## Summary of band gap, mean nearest-neighbour distance and density in crystals of space group C2/c

The table lists the band gap, mean nearest-neighbour distance and density of 7 crystals of space group C2/c, calculated with vdW-DF-C09 in SIESTA 5.4.2. No calculation is needed for the mean atomic mass, which the formula fixes.

```
crystal	band gap (eV)	mean nearest-neighbour distance (Å)	density (g/cm³)	mean atomic mass (u)
ScSbS2	0.000	2.573	4.09	57.71
ScBiS2	0.000	2.602	5.44	79.51
Ni4B3	0.000	1.974	7.57	38.17
Ge2SnO6	1.633	1.807	5.08	40.00
RuO4	2.095	1.709	3.91	33.01
ZnMoO4	2.462	1.850	5.37	37.55
TiGe2O6	3.049	1.784	4.15	32.12
```

For Ni4B3 and ZnMoO4, the mean atomic mass barely differs (38.17 u, 37.55 u), while the band gap does (0.000 eV, 2.462 eV). As the mean atomic mass rises, the band gap mostly drops, though not in every case. Ge2SnO6 runs against this trend: its mean atomic mass is higher than that of Ni4B3 (40.00 u against 38.17 u), yet its band gap, at 1.633 eV, is larger than the 0.000 eV of Ni4B3.